The following table holds results for 11 point defects in crystals that contain nitrogen, namely their gap between filled and empty levels and maximum atomic spin moment. These were computed with SCAN in VASP 6.6.1. The calculations start from structures that were relaxed earlier with PBEsol.

```json
[
  {"crystal": "Hf5SiN8", "crystal structure": "F-43m", "defect": "20% Al", "gap between filled and empty levels (eV)": 0.00, "max. spin moment of an atom (μB)": 0.114},
  {"crystal": "Ge3Sn3N8", "crystal structure": "Pm", "defect": "Ge vacancy (site 2 of 3), cell of 27 atoms", "gap between filled and empty levels (eV)": 0.00, "max. spin moment of an atom (μB)": 0.785},
  {"crystal": "Mg2SiSnN4", "crystal structure": "I-4", "defect": "Mg-on-Sn antisite, cell of 32 atoms", "gap between filled and empty levels (eV)": 0.00, "max. spin moment of an atom (μB)": 0.258},
  {"crystal": "Ge2SiN4", "crystal structure": "Pm", "defect": "12.5% O", "gap between filled and empty levels (eV)": 0.00, "max. spin moment of an atom (μB)": 0.335},
  {"crystal": "Ga3AlN4", "crystal structure": "Amm2", "defect": "Al vacancy, cell of 31 atoms", "gap between filled and empty levels (eV)": 0.05, "max. spin moment of an atom (μB)": 0.530},
  {"crystal": "AlN", "crystal structure": "wurtzite", "defect": "Al interstitial, cell of 49 atoms", "gap between filled and empty levels (eV)": 0.49, "max. spin moment of an atom (μB)": 0.040},
  {"crystal": "Ge3N4", "crystal structure": "Fd-3m", "defect": "Ge vacancy (6-fold site), cell of 27 atoms", "gap between filled and empty levels (eV)": 0.00, "max. spin moment of an atom (μB)": 0.476},
  {"crystal": "La2Si3N4O3", "crystal structure": "P-42_1m", "defect": "8.33% B", "gap between filled and empty levels (eV)": 0.28, "max. spin moment of an atom (μB)": 0.164},
  {"crystal": "BN", "crystal structure": "–", "defect": "Ge-doped, sheet, cell of 32 atoms", "gap between filled and empty levels (eV)": 0.97, "max. spin moment of an atom (μB)": 0.359},
  {"crystal": "Si3N4", "crystal structure": "P31c", "defect": "Si vacancy (site 2 of 2), cell of 27 atoms", "gap between filled and empty levels (eV)": 0.26, "max. spin moment of an atom (μB)": 0.681},
  {"crystal": "Al2GaN3", "crystal structure": "Cm", "defect": "Pb-doped, cell of 36 atoms", "gap between filled and empty levels (eV)": 0.14, "max. spin moment of an atom (μB)": 0.190}
]
```

For these crystals, the gap between filled and empty levels does not follow the maximum atomic spin moment in any clear way. If only the 3 crystals that contain germanium are considered, the mean gap between filled and empty levels is 0.00 eV. The remaining crystals give a mean of 0.27 eV.